# Computed band gap, Debye temperature and Grüneisen parameter for crystals that contain selenium

The band gap, Debye temperature and Grüneisen parameter reported here for 6 crystals that contain selenium are calculated values. They were obtained with VASP 6.6.1, using PBEsol.

```
crystal     structure  band gap (eV)  elastic Debye temperature (K)  Grüneisen parameter at 300 K
FeSe2            Pa-3           0.00                          505.8                           1.6
La4P3Se         Pm-3m           0.00                          317.1                           1.5
MgGeSe3           R-3           0.00                          246.6                           1.3
Na2In2SeS3         Cm           1.39                          307.4                           1.5
ZnAlGaSe4         I-4           1.89                          266.5                           0.6
Mg4Te3Se           Cm           1.99                          190.1                           0.3
```

Where the Grüneisen parameter is larger, the band gap is mostly smaller. An exception to this trend is Na2In2SeS3: its Grüneisen parameter is larger than that of MgGeSe3 (1.5 vs 1.3), yet its band gap is larger (1.39 eV vs 0.00 eV).